## Density, formation energy and mean nearest-neighbour distance in crystals of three elements from calculations

For 9 crystals of three elements, the density, formation energy and mean nearest-neighbour distance were calculated with LDA. The calculations were done in SIESTA. The table shows the results. The mean atomic mass depends only on the chemical formula. It is therefore not a calculated property.

```
crystal          density (g/cm³)  mean atomic mass (u)  formation energy (eV/atom)  mean nearest-neighbour distance (Å)
Cd4Te3Se (R-3m)             7.51                 113.9                       −0.28                                2.911
Sn4Se3S5 (Cm)               5.22                  72.7                       −0.46                                2.626
Y2Ni3S2 (R-3m)              6.28                  59.7                       −0.99                                2.339
In4AsN3 (Cm)                6.63                  72.0                       −0.14                                2.223
TiNb7N8 (P2/m)              8.20                  50.6                       −1.75                                2.148
CaPtO3 (Cmcm)               8.56                  56.6                       −2.09                                2.058
ZnCdO2 (P3m1)               6.51                  52.4                       −1.46                                1.993
TiAlO3 (R3c)                4.43                  24.6                       −3.40                                1.884
Ba3P2O8 (R-3m)              5.56                  46.3                       −3.31                                1.799
```

Of all crystals in the table, Cd4Te3Se has the largest mean nearest-neighbour distance, at 2.911 Å. Ba3P2O8 has the smallest mean nearest-neighbour distance, at 1.799 Å. In most cases, a higher mean atomic mass goes with a larger mean nearest-neighbour distance. Comparing In4AsN3 and Y2Ni3S2 shows an exception. The mean atomic mass is higher for In4AsN3 (72.0 u) than for Y2Ni3S2 (59.7 u). The mean nearest-neighbour distance, however, is smaller for In4AsN3 (2.223 Å) than for Y2Ni3S2 (2.339 Å).